Crystals that contain indium: minimum direct gaps

The table gives minimum direct gaps for 9 crystals that contain indium, calculated with HSE06 in the unnamed code. Before these calculations, all structures had been relaxed with r2SCAN. The mean atomic masses are fixed by the formulas and were not calculated.

\begin{tabular}{lrrr}
\hline
crystal & structure & mean atomic mass (u) & minimum direct gap (eV) \\
\hline
K2InBO4 & F-43m & 33.48 & 3.7 \\
NbInO4 & P2/c & 45.29 & 4.9 \\
NbInO4 & C2/m & 45.29 & 5.4 \\
Sc2GaIn2N5 & C2/m & 45.93 & 2.7 \\
ScIn2Cu3O6 & C2/m & 46.77 & 2.4 \\
Zn2GaIn3O8 & R-3m & 48.07 & 3.1 \\
InN & zinc blende & 64.41 & 0.5 \\
Ga2In3As5 & Imm2 & 85.85 & 0.6 \\
GaInTe2 & I222 & 109.94 & 0.5 \\
\hline
\end{tabular}

A higher mean atomic mass tends to go with a smaller minimum direct gap, with some exceptions. An exception is NbInO4 (C2/m). Its mean atomic mass, 45.29 u, is higher than that of K2InBO4, 33.48 u, but its minimum direct gap, 5.4 eV, is larger than the 3.7 eV of K2InBO4. Averaged over the 5 crystals that contain oxygen, the minimum direct gap is 3.9 eV, against 1.1 eV for the rest.